# Calculated minimum optical phonon frequency, elastic constant C33, elastic constant C12 and volume per atom for crystals that contain oxygen

For 10 crystals that contain oxygen I calculated the minimum optical phonon frequency, elastic constant C33, elastic constant C12 and volume per atom with MACE-MPA-0, using MACE, and collected the results in the table below.

```json
[
  {"crystal": "LiCuOs2O6", "structure": "R32", "min. optical phonon at Γ (cm⁻¹)": -198.35, "C33 (GPa)": 187, "C12 (GPa)": 183.83, "volume per atom (Å³)": 10.252},
  {"crystal": "HfAu2PbO4", "structure": "P-3m1", "min. optical phonon at Γ (cm⁻¹)": -30.77, "C33 (GPa)": 161, "C12 (GPa)": 74.92, "volume per atom (Å³)": 16.081},
  {"crystal": "HfTi2Pb3O9", "structure": "P4mm", "min. optical phonon at Γ (cm⁻¹)": 13.89, "C33 (GPa)": 50, "C12 (GPa)": 83.38, "volume per atom (Å³)": 14.417},
  {"crystal": "Zn2Cd3CuO6", "structure": "P3m1", "min. optical phonon at Γ (cm⁻¹)": 14.00, "C33 (GPa)": 161, "C12 (GPa)": 86.04, "volume per atom (Å³)": 14.453},
  {"crystal": "LaAgTeO", "structure": "P3m1", "min. optical phonon at Γ (cm⁻¹)": 30.73, "C33 (GPa)": 91, "C12 (GPa)": 65.35, "volume per atom (Å³)": 25.938},
  {"crystal": "NaLiFe4O6", "structure": "P-3m1", "min. optical phonon at Γ (cm⁻¹)": 54.41, "C33 (GPa)": 188, "C12 (GPa)": 117.14, "volume per atom (Å³)": 10.673},
  {"crystal": "Sc2Hf3C4O", "structure": "R3m", "min. optical phonon at Γ (cm⁻¹)": 67.61, "C33 (GPa)": 355, "C12 (GPa)": 113.69, "volume per atom (Å³)": 12.540},
  {"crystal": "SrSnO2", "structure": "R3m", "min. optical phonon at Γ (cm⁻¹)": 101.14, "C33 (GPa)": 65, "C12 (GPa)": 75.57, "volume per atom (Å³)": 19.172},
  {"crystal": "ScAlO3", "structure": "P3m1", "min. optical phonon at Γ (cm⁻¹)": 126.80, "C33 (GPa)": 87, "C12 (GPa)": 98.28, "volume per atom (Å³)": 11.671},
  {"crystal": "TiMn2SnO6", "structure": "R3", "min. optical phonon at Γ (cm⁻¹)": 136.94, "C33 (GPa)": 213, "C12 (GPa)": 143.17, "volume per atom (Å³)": 11.908}
]
```

The volume per atom ranges from 10.252 Å³ for LiCuOs2O6 up to 25.938 Å³ for LaAgTeO. Looking down the columns, crystals with a higher elastic constant C12 usually show a smaller volume per atom. Compare Zn2Cd3CuO6 with HfTi2Pb3O9. Although Zn2Cd3CuO6 has the higher elastic constant C12, 86.04 GPa against 83.38 GPa, its volume per atom of 14.453 Å³ is larger than that of HfTi2Pb3O9, 14.417 Å³. Keep in mind that a negative value among these phonon frequencies marks an imaginary frequency. When one shows up, the structure is not stable in this form. Whether every one of these crystals can be made is a separate question that these calculations do not answer. Some exist only on paper.